# Table of films that contain sulfur with band gap, electron affinity and ionisation energy

The numbers below are calculated, not measured: band gap, electron affinity and ionisation energy for 13 films that contain sulfur, obtained with r2SCAN in GPAW 26.7.0.

```
crystal        crystal structure    film  band gap (eV)  electron affinity (eV)  ionisation energy (eV)
Li2S(11-20)             P6_3/mmc   3.9 Å          3.503                   1.403                    4.91
MgCdS2(11-20)               P3m1   8.2 Å          2.975                   3.625                    6.60
Na2S(111)           antifluorite   3.8 Å          2.849                   1.281                    4.13
BPS4(100)                    I-4   5.3 Å          2.705                   3.409                    6.12
Na4SeS(101)               P4/mmm   3.8 Å          2.694                   1.391                    4.08
Na3SbS4(001)               I-43m   7.1 Å          2.691                   3.998                    6.69
RbYS2(11-20)                R-3m   6.1 Å          2.149                   2.114                    4.26
MgS2(11-20)                 R-3m   3.9 Å          2.105                   3.804                    5.91
Cd3SeS2(110)              Cmc2_1  18.8 Å          1.747                   4.468                    6.22
CuInS2(110)                I-42d   3.9 Å          1.744                   3.828                    5.57
Pb3Se2S(001)                Immm  12.8 Å          1.193                   3.651                    4.84
PbSnS2(010)                 Amm2   6.1 Å          0.974                   3.951                    4.93
OsS2(001)                   Pa-3  11.2 Å          0.692                   4.391                    5.08
```

The largest band gap in the table belongs to Li2S(11-20) (3.503 eV). The smallest belongs to OsS2(001) (0.692 eV). There is a general tendency for the band gap to be smaller when the electron affinity is larger, but it is a tendency, not a strict rule. For Na3SbS4(001) and Pb3Se2S(001), the electron affinity is 3.998 eV and 3.651 eV, and the band gap is 2.691 eV and 1.193 eV. Here the crystal with the larger electron affinity has the larger band gap, against the tendency. Compare Na3SbS4(001) and PbSnS2(010). Their electron affinity is almost equal, 3.998 eV and 3.951 eV, while the band gap is 2.691 eV for Na3SbS4(001) and 0.974 eV for PbSnS2(010).